# Calculated linear thermal expansion coefficient at 300 K, heat capacity at 300 K and mean nearest-neighbour distance of crystals of three elements

The table lists the linear thermal expansion coefficient at 300 K, heat capacity at 300 K and mean nearest-neighbour distance of 8 crystals of three elements, calculated with PBEsol in VASP.

```
crystal     structure  linear thermal expansion at 300 K (×10⁻⁶/K)  isobaric heat capacity at 300 K (J/(K·mol of atoms))  mean nearest-neighbour distance (Å)
KCdAs          P4/nmm                                         22.4                                                 24.94                               2.9894
LaPbS2         P4/mmm                                         14.7                                                 24.90                               2.9278
InTlS2           R-3m                                         18.1                                                 24.44                               2.7689
MgCuSb   half-Heusler                                         15.7                                                 24.32                               2.6702
Mg3ZnS4         P-43m                                          5.0                                                 22.11                               2.3805
Ga3InP4         I-42m                                          4.6                                                 22.11                               2.3770
VWSi4          P4/mmm                                          7.1                                                 21.57                               2.5409
Ga4AsN3         P-43m                                          5.9                                                 20.28                               2.0531
```

- At 2.9894 Å, the mean nearest-neighbour distance of KCdAs is the largest. At 2.0531 Å, that of Ga4AsN3 is the smallest.
- Crystals with a larger mean nearest-neighbour distance mostly have a higher heat capacity at 300 K.
- An exception: VWSi4 has a larger mean nearest-neighbour distance than Ga3InP4 (2.5409 Å against 2.3770 Å), and still its heat capacity at 300 K of 21.57 J/(K·mol of atoms) is lower than that of Ga3InP4, 22.11 J/(K·mol of atoms).